# A table of minimum direct gap, mean nearest-neighbour distance, effective electron mass and effective hole mass for crystals that contain aluminium

Each of the 10 crystals that contain aluminium in this table has its minimum direct gap, mean nearest-neighbour distance, effective electron mass and effective hole mass from an LDA calculation run in VASP 6.6.1.

```
crystal     structure  minimum direct gap (eV)  mean nearest-neighbour distance (Å)  electron mass (mₑ)  hole mass (mₑ)
Sc3AlO6           R-3                     4.22                                1.971                 2.3            2.46
ScAlO3           R-3c                     3.97                                1.895                 2.2            0.92
ScAl2InAs4       P3m1                     0.95                                2.500                 0.9            0.29
AlBP2           P-4m2                     0.57                                2.100                 0.4            0.31
Lu2AlGaO6        C2/m                     4.01                                1.954                 0.4            2.12
Al2GaInP4          Pm                     1.29                                2.365                 0.4            0.34
Al3InAs4        P-43m                     1.36                                2.469                 0.3            0.22
Al2GaInS6          R3                     1.85                                2.384                 0.2            0.62
AlIn3P4            Cm                     1.16                                2.439                 0.1            0.24
AlIn3N4            Cm                     0.49                                2.006                 0.1            0.23
```

- Sorting the table by effective hole mass reveals a broad trend: crystals with a larger effective hole mass mostly have a smaller mean nearest-neighbour distance.
- One pair that goes against it is Al2GaInS6 and AlIn3N4. Although Al2GaInS6 has the larger effective hole mass, 0.62 mₑ compared with 0.23 mₑ, its mean nearest-neighbour distance of 2.384 Å is larger than the 2.006 Å of AlIn3N4.
- The same holds for Sc3AlO6 compared with ScAlO3. Although Sc3AlO6 has a larger effective hole mass (2.46 mₑ versus 0.92 mₑ), its mean nearest-neighbour distance of 1.971 Å is larger than the value of 1.895 Å for ScAlO3.
- The largest mean nearest-neighbour distance in the table belongs to ScAl2InAs4, at 2.500 Å, and the smallest mean nearest-neighbour distance to ScAlO3, at 1.895 Å.